Mean nearest-neighbour distance and surface energy of films that contain oxygen

We calculated the mean nearest-neighbour distance and surface energy of 12 films that contain oxygen with SevenNet-l3i5, using SevenNet. The table collects the results.

```
crystal        crystal structure    film  mean nearest-neighbour distance (Å)  surface energy (J/m²)
MgO(110)               rock salt   7.5 Å                               2.0592                   2.08
Mg4ZnO5(001)                Immm  15.1 Å                               2.0865                   2.06
NbNO(010)                 P2_1/c   5.0 Å                               1.9282                   2.06
Ti2NO(11-20)                R-3m   6.0 Å                               1.9909                   1.97
MgZnO2(11-20)               P3m1   9.9 Å                               1.9517                   1.10
TiO2(100)                   Pbcn   9.1 Å                               1.8445                   1.09
In2CO(11-20)                 R3m   5.5 Å                               2.1168                   1.01
YPO4(110)               I4_1/amd   4.9 Å                               1.6784                   0.83
GeSnO4(010)                 Cmmm   6.6 Å                               1.9480                   0.80
Mg3ZnO4(110)              P4/mmm   8.5 Å                               2.1182                   0.77
Ta2O5(010)                  Cmmm  19.4 Å                               1.9462                   0.65
TiNbO4(100)                 Cmmm   6.6 Å                               1.9140                   0.56
```

The surface energy and the mean nearest-neighbour distance vary here without any clear connection. The mean nearest-neighbour distance ranges from 1.6784 Å for YPO4(110) up to 2.1182 Å for Mg3ZnO4(110).